### Data brief: volume per atom, density and formation energy of crystals of space group P3m1

Below are volume per atom, density and formation energy of 9 crystals of space group P3m1. None of the values is measured. They were computed in GPAW 26.7.0 with PBEsol. Unlike the other columns, the mean atomic mass is taken from the formula. These are calculated crystals. Some have not been made and exist only on paper. The calculations do not show which can be.

| crystal | volume per atom (Å³) | density (g/cm³) | formation energy (eV/atom) | mean atomic mass (u) |
|---|---|---|---|---|
| Si5Sn7 | 27.87 | 4.8 | 0.1910 | 80.95 |
| SiGe15 | 22.74 | 5.1 | 0.0117 | 69.85 |
| Ga5InSb4As2 | 27.56 | 5.5 | -0.1601 | 91.69 |
| Ti3Mo3Si2C4 | 11.68 | 6.3 | -0.5392 | 44.64 |
| TiMoSeS | 15.18 | 7.0 | -0.8433 | 63.71 |
| ZrTi2Nb3N6 | 10.28 | 7.4 | -1.5593 | 45.81 |
| Zr2Ta | 20.33 | 9.9 | 0.1291 | 121.13 |
| CuAg | 14.27 | 10.0 | 0.0982 | 85.71 |
| In3Pb5 | 28.17 | 10.2 | 0.0173 | 172.56 |

At the top of the volume per atom range is In3Pb5, with 28.17 Å³. At the bottom is ZrTi2Nb3N6, with 10.28 Å³. The trend is positive. A larger volume per atom usually comes with a higher mean atomic mass.

Compare Si5Sn7 with Zr2Ta. The volume per atom of Si5Sn7 is larger, at 27.87 Å³ against 20.33 Å³. The mean atomic mass of Si5Sn7 is lower, at 80.95 u against 121.13 u. This breaks the trend. Split the table by whether the crystals contain titanium. The 3 that do average 12.38 Å³ in volume per atom. The rest average 23.49 Å³. Si5Sn7 and In3Pb5 match closely in volume per atom (27.87 Å³, 28.17 Å³). They part clearly in mean atomic mass (80.95 u, 172.56 u).